Computed bulk modulus, Debye temperature and maximum zone-centre phonon frequency without LO shift for crystals that contain hafnium

Here are the bulk modulus, Debye temperature and maximum zone-centre phonon frequency without LO shift I calculated for 9 crystals that contain hafnium, using SevenNet-l3i5+D3(BJ) as implemented in SevenNet.

\begin{tabular}{lrrrr}
\hline
crystal & structure & bulk modulus (GPa) & elastic Debye temperature (K) & max. phonon at Γ, no LO shift (cm⁻¹) \\
\hline
HfSi2SnO8 & I-4m2 & 211.9 & 590 & 988.71 \\
HfSiSn2O8 & Cmm2 & 216.2 & 576 & 797.66 \\
HfSi5N8 & R-3m & 300.9 & 896 & 941.96 \\
Hf2SiSnO8 & I-4m2 & 202.2 & 449 & 929.90 \\
SrHf2PbO6 & Pmm2 & 152.0 & 397 & 747.17 \\
Hf2GeSnO8 & Immm & 206.3 & 507 & 772.15 \\
HfZn2SiO6 & R3 & 217.8 & 570 & 772.30 \\
HfGeO4 & Cmmm & 219.4 & 556 & 775.59 \\
Na2HfZnO4 & C2/m & 111.8 & 434 & 602.39 \\
\hline
\end{tabular}

No crystal in the table has a maximum zone-centre phonon frequency without LO shift above that of HfSi2SnO8, which is 988.71 cm⁻¹, or below that of Na2HfZnO4, which is 602.39 cm⁻¹. The Debye temperature follows the maximum zone-centre phonon frequency without LO shift fairly well, in the sense that crystals whose maximum zone-centre phonon frequency without LO shift is higher mostly have a higher Debye temperature too. An example that does not follow the pattern is Hf2SiSnO8, whose maximum zone-centre phonon frequency without LO shift of 929.90 cm⁻¹ exceeds the 772.30 cm⁻¹ of HfZn2SiO6, while the Debye temperature of Hf2SiSnO8 (449 K) is lower than that of HfZn2SiO6 (570 K).